For 13 films that contain sulfur, the table gives band gap, ionisation energy and electron affinity as calculated with LDA in SIESTA. All structures had first been relaxed, using PBE.

```
crystal            crystal structure                   film  band gap (eV)  ionisation energy (eV)  electron affinity (eV)
SnS2(001)                      Fd-3m                 10.5 Å           0.72                   6.147                   5.429
Ag2SO4(001)                     Fddd                  9.2 Å           1.42                   6.648                   5.231
AlInS3(11-20)                    R3c                  6.4 Å           1.06                   6.193                   5.131
OsS2(001)                       Pa-3                  5.7 Å           0.48                   5.183                   4.707
ZnS(10-10)                    P6_3mc                 11.1 Å           0.82                   5.146                   4.327
Zn2SeS(11-20)                      –  8 Å, S at the surface           2.28                   6.310                   4.032
Cd2SeS(11-20)                   P3m1                  4.3 Å           2.38                   6.301                   3.918
Li3PSe2S2(100)               P-42_1m                  9.2 Å           2.05                   5.909                   3.858
Zn3Cd2SeS4(11-20)                R3m                  4.0 Å           2.62                   6.361                   3.742
SnPbSeS(11-20)                   R3m                  8.5 Å           1.00                   4.680                   3.676
Zn3Se2S(11-20)                  P3m1                  4.0 Å           2.84                   6.283                   3.443
Mg3Se2S(11-20)                  P3m1                  6.2 Å           2.59                   6.003                   3.414
MgZn4S5(11-20)                   R3m                  3.9 Å           3.16                   6.260                   3.104
```

- As a rule, where the band gap is larger, the electron affinity is smaller.
- One exception is Zn2SeS(11-20). Its band gap is larger than that of SnPbSeS(11-20), 2.28 eV against 1.00 eV, but its electron affinity is larger, 4.032 eV against 3.676 eV.
- Averaged over the 7 crystals that contain selenium, the band gap is 2.25 eV, against 1.28 eV for the others.
- The band gap is largest for MgZn4S5(11-20) and smallest for OsS2(001), at 3.16 eV and 0.48 eV.